Crystals of space group P4/mmm: minimum direct gaps

The rows hold 10 crystals of space group P4/mmm. Their minimum direct gaps are calculated values, obtained with HSE06 in PySCF 2.15.1. All crystal structures had been relaxed with PBEsol before these calculations. Mean atomic masses follow from the formulas. They are not results of the calculations.

| crystal | mean atomic mass (u) | minimum direct gap (eV) |
|---|---|---|
| Rb2IBr | 94.44 | 5.021 |
| CsRbH2 | 55.10 | 3.794 |
| RbBr2Cl | 70.18 | 2.789 |
| SnPb3S4 | 108.57 | 0.209 |
| K2IBr | 71.25 | 5.164 |
| SrCaO2 | 39.92 | 5.084 |
| Cs2BrCl | 95.29 | 6.106 |
| RbIBr2 | 93.04 | 1.692 |
| Cs2IBr | 118.16 | 5.095 |
| ScInN2 | 46.95 | 1.869 |

The minimum direct gap of Cs2BrCl is the largest here, at 6.106 eV. That of SnPb3S4 is the smallest, at 0.209 eV. In this table the minimum direct gap neither rises nor falls with the mean atomic mass in any clear way. Rb2IBr and RbIBr2 have nearly the same mean atomic mass, 94.44 u and 93.04 u. Their minimum direct gap differs clearly, 5.021 eV against 1.692 eV. Going down a group gives K2IBr 5.164 eV, Rb2IBr 5.021 eV, Cs2IBr 5.095 eV. The minimum direct gap does not keep to one direction.